# Formation energy, density and mean nearest-neighbour distance computed for crystals that contain oxygen

Here are 14 crystals that contain oxygen with their formation energy, density and mean nearest-neighbour distance. The values were calculated with SevenNet-l3i5, using SevenNet.

```
crystal,structure,formation energy (eV/atom),density (g/cm³),mean nearest-neighbour distance (Å)
Ba3Sr3GaBiO2,P-4m2,-1.39,5.22,2.8803
Na4InBH8Cl2O8,P-4m2,-1.46,2.41,1.3900
MgZnCd2O4,P3m1,-1.47,5.37,2.0522
AlGaAu2O4,P-3m1,-1.53,9.56,2.0185
GaInO3,R-3c,-1.58,6.88,2.0240
GaIn3O6,R32,-1.59,6.80,2.1072
SnO2,rutile,-1.64,6.61,2.0920
Ba2GePbO6,P4/mmm,-1.88,7.36,2.1761
Ba2SrSn4PbO12,I4/mmm,-1.97,7.16,2.2415
Ca2MgTeO6,Fm-3m,-2.22,4.44,2.1045
Sr2Ti2Sb2OF2,I4/mmm,-2.27,5.21,2.4374
Ba3Ti2PbO9,Amm2,-2.60,6.67,2.1490
LaSc2BiO6,P3m1,-2.77,6.35,2.2134
LuYAl2O6,P4/mmm,-3.17,6.80,2.0004
```

I could not find any clear connection between the formation energy and the mean nearest-neighbour distance in these crystals.